Below are 8 crystals of space group R32 that contain nitrogen. Their band gap, formation energy and lattice parameter a come from rev-vdW-DF2 calculations carried out in VASP 6.6.1.

```
crystal  band gap (eV)  formation energy (eV/atom)  a (Å)
B3SbN2             0.4                      −0.369   4.39
Ta2NbN3            0.0                      −1.324   5.11
B3AsN2             1.0                      −0.536   4.42
B3PN2              1.7                      −0.668   4.44
Ta2VN3             0.0                      −1.333   5.00
InBN2              0.0                      −0.170   5.13
AlBN2              1.7                      −1.016   4.87
Ta2WN3             0.0                      −1.003   5.05
```

Among these crystals, B3SbN2 has the smallest lattice parameter a, 4.39 Å, while that of InBN2 is largest, 5.13 Å. A larger band gap tends to go with a smaller lattice parameter a in this table.

For AlBN2 and B3SbN2, the band gap is 1.7 eV and 0.4 eV, and the lattice parameter a is 4.87 Å and 4.39 Å. Here the crystal with the larger band gap has the larger lattice parameter a, against the tendency. Along B3PN2 4.44 Å, B3AsN2 4.42 Å, B3SbN2 4.39 Å, where one element is replaced by the next in its group, the lattice parameter a drops step by step. The 5 crystals that contain boron have a mean lattice parameter a of 4.65 Å, the others one of 5.05 Å.